This page collects calculated density and band gap for 9 crystals that contain chlorine. The calculations used PBEsol in VASP.

```
crystal       structure  density (g/cm³)  band gap (eV)
LiClO4             Cmcm             2.47            5.9
NaYBr2Cl2           R3m             3.49            3.8
Cs2SnPCl          P-6m2             3.68            0.0
Cu2H3ClO3          R-3m             3.81            0.0
Cs2AgBiCl6        Fm-3m             4.34            1.6
Cu2NCl            P-6m2             4.75            0.0
Tl2Ge2Br3Cl3      P-4m2             5.14            0.2
Ag3BrCl2         I4/mmm             6.22            0.4
Pb5Br8Cl2          P4/n             6.59            2.5
```

Sorting by density does not bring any clear order into the band gap.

Band gaps calculated with PBEsol are usually smaller than measured ones.